The table below lists band gap on the k-point mesh and net spin moment per atom for 9 crystals that contain manganese, calculated with r2SCAN in VASP 6.6.1. The input structures are PBE+U-relaxed. A gap below 0.1 eV counts as zero. The average atomic mass column is taken from the chemical formula, not computed.

```
crystal       structure  gap on the k-point mesh (eV)  net moment per atom (μB)  mean atomic mass (u)
Mn4GeO7            P6_3                          1.15                      0.00                 33.70
Rb2Mn2NiO4         C2/c                          1.10                      0.00                 44.83
Mg2Mn2CrO8       Pmn2_1                          0.88                      0.62                 26.04
CaMn2Al2O7         C2/c                          0.69                      0.67                 26.33
MnTl4O4             P-1                          0.47                      0.00                104.05
NaTi3MnO8            Cm                          0.41                      0.31                 26.89
Li5Mn5Sn2O12         C2                          0.38                      1.00                 30.78
MnBO3              C2/c                          0.14                      0.80                 22.75
LiMnBiO4           Imma                          0.00                      0.00                 47.84
```

As mean atomic mass goes up, net spin moment per atom mostly goes down: entries with a higher mean atomic mass usually show a smaller net spin moment per atom. The tendency breaks for Li5Mn5Sn2O12 and Mg2Mn2CrO8. Although the mean atomic mass of Li5Mn5Sn2O12 (30.78 u) is higher than that of Mg2Mn2CrO8 (26.04 u), the net spin moment per atom of Li5Mn5Sn2O12 (1.00 μB) is larger than that of Mg2Mn2CrO8 (0.62 μB).